## Calculated band gaps for crystals of space group P6_3mc

None of the values in this table are measured. The band gaps of these 11 crystals of space group P6_3mc come from PBEsol calculations carried out in FLEUR. Before these calculations, the structures had been relaxed with r2SCAN, which is not the method used for the values here. One column is not a result of the calculations at all: the mean atomic mass is given by the formula.

```
crystal	mean atomic mass (u)	band gap (eV)
KSnP	62.93	0.8
LaAuSn	151.53	0.0
YAgSn	105.16	0.0
HfC	95.25	0.7
RuWCN	77.73	0.0
YAlCO	35.97	1.3
GeC	42.32	2.1
KSnAs	77.58	0.3
CaInAsO	61.45	0.8
KSnSb	93.19	0.3
ZnTe	96.49	1.1
```

Here band gap and mean atomic mass tend to go in opposite directions: where the band gap is larger, the mean atomic mass is mostly lower. A counterexample is ZnTe, which has a larger band gap than KSnAs (1.1 eV against 0.3 eV) and still a mean atomic mass that is higher (96.49 u against 77.58 u).

The same thing happens for HfC and RuWCN. Although HfC has the larger band gap of the two (0.7 eV compared with 0.0 eV), its mean atomic mass (95.25 u) is higher than that of RuWCN (77.73 u). If we split the table, the 5 crystals that contain tin average 0.3 eV in band gap, and the rest average 1.0 eV.